Listed below are 16 films that contain copper. Their work function and density of states near the Fermi level were calculated in VASP with PBEsol.

```
crystal            crystal structure                     film  work function (eV)  DOS within 0.2 eV of the Fermi level (states/eV per atom)
SrCuPbO3(100)                   Imm2                    5.3 Å               2.998                                                      0.289
Cu2Sb(100)                    P4/nmm                    9.9 Å               4.621                                                      0.291
ScCuSi(10-10)                  P-62m                   16.4 Å               3.197                                                      0.297
CuAg3(10-10)                       –  10 Å, Cu at the surface               4.630                                                      0.297
Mg2Al3Cu2Ge(001)                   –  14 Å, Ge at the surface               4.592                                                      0.305
Ga6In4Cu5(110)                     –  10 Å, In at the surface               4.214                                                      0.346
AlGa2Cu2Si(110)                    –   8 Å, Si at the surface               4.734                                                      0.408
Li4AlCu2Ag(11-20)               R-3m                    6.4 Å               3.571                                                      0.441
Cu5Ir(100)                      C2/m                   12.5 Å               5.116                                                      0.550
ScInCu2(110)                 Heusler                    8.9 Å               4.027                                                      0.573
ZrAlCu2(110)                 Heusler                    6.6 Å               4.369                                                      0.635
ZnCuO2(110)                     Pmma                    5.9 Å               4.976                                                      0.681
Ba2CuO3(010)                    Immm                    4.1 Å               2.976                                                      0.771
CoCu4(100)                      C2/m                    3.6 Å               4.838                                                      0.859
NbCu(11-20)                NiAs type                    6.0 Å               4.002                                                      1.083
CoCu3(001)                      Cmcm                    3.5 Å               4.798                                                      1.102
```

The largest work function belongs to Cu5Ir(100) at 5.116 eV, the smallest work function to Ba2CuO3(010) at 2.976 eV. Work function shows no clear dependence on density of states near the Fermi level among these crystals. 3 crystals contain oxygen. Their mean work function is 3.650 eV, that of the others 4.362 eV.